Crystals of three elements: degree of spin polarisation near the Fermi level, density of states near the Fermi level and maximum atomic spin moment

I ran r2SCAN calculations in VASP on 8 crystals of three elements, and the table below collects their degree of spin polarisation near the Fermi level, density of states near the Fermi level and maximum atomic spin moment. Before these calculations, all structures were relaxed with PBEsol. The mean atomic mass needs no calculation. It is fixed by the formula.

```
crystal,structure,mean atomic mass (u),degree of spin polarisation (%),DOS within 0.2 eV of the Fermi level (states/eV per atom),max. spin moment of an atom (μB)
TaMnGa2,Cmmm,93.8,1.1,0.440,3.320
MnAuP,P-62m,94.3,22.4,0.581,4.041
Fe2Ni3Pt3,P-4m2,109.1,53.1,0.570,3.356
CoNi2Cu2,R3m,60.7,60.6,0.803,1.910
Co2NiPt,Cmmm,92.9,61.7,0.753,1.991
LiErAg2,P4/mmm,97.5,62.6,1.362,2.735
NdAgSn,P6_3mc,123.6,78.3,1.880,3.007
VCo2Ge,Heusler,60.4,100.0,0.689,1.166
```

I find the largest maximum atomic spin moment for MnAuP (4.041 μB) and the smallest for VCo2Ge (1.166 μB). I see a tendency for a higher mean atomic mass to go with a larger maximum atomic spin moment. It is not without exceptions. NdAgSn and MnAuP do not fit the tendency. With 123.6 u against 94.3 u, NdAgSn has the higher mean atomic mass, while its maximum atomic spin moment of 3.007 μB is smaller than the 4.041 μB of MnAuP. A second exception: LiErAg2 has the higher mean atomic mass (97.5 u against 93.8 u for TaMnGa2), yet its maximum atomic spin moment is smaller (2.735 μB against 3.320 μB). I note that TaMnGa2 and Co2NiPt are close in mean atomic mass, 93.8 u versus 92.9 u, yet far apart in maximum atomic spin moment, 3.320 μB versus 1.991 μB.